A comparison of maximum atomic spin moment and density of states near the Fermi level across point defects in crystals that contain titanium

Using PBEsol in SIESTA, I worked out the maximum atomic spin moment and density of states near the Fermi level for 8 point defects in crystals that contain titanium, and these calculated values make up the table below. All structures had first been relaxed with PBE, and these relaxed structures were then used for the calculations.

```
crystal     crystal structure                      defect  max. spin moment of an atom (μB)  DOS within 0.4 eV of the Fermi level (states/eV per atom)
Cs2TiPS                  Pmmm  Ge-doped, cell of 25 atoms                               1.3                                                        0.7
Ti4VCN4                   R3m                     8.33% O                               0.6                                                        0.5
Ti3Al2W3C4              P-3m1                      25% Fe                               1.9                                                        0.4
TiVSi4                 P2_1/m  Cr-doped, cell of 24 atoms                               1.5                                                        0.5
Hf2TiVN4                 P2/m  Bi-doped, cell of 32 atoms                               1.7                                                        0.4
Ti4Al11Ni                P4mm                    9.09% Si                               0.0                                                        0.5
TiNiSi2                P4/mmm  Fe-doped, cell of 32 atoms                               1.0                                                        0.5
TiAu4                    I4/m  Mn-doped, cell of 30 atoms                               4.2                                                        0.4
```

Looking at the maximum atomic spin moment, the two ends of the range are Mn-doped TiAu4 at 4.2 μB and Ti4Al11Ni with 9.09% Si at 0.0 μB. There is a general tendency for the maximum atomic spin moment to be smaller where the density of states near the Fermi level is higher. Ge-doped Cs2TiPS goes against this. Its density of states near the Fermi level is higher than that of Ti4Al11Ni with 9.09% Si (0.7 states/eV per atom against 0.5 states/eV per atom), yet its maximum atomic spin moment is larger (1.3 μB against 0.0 μB).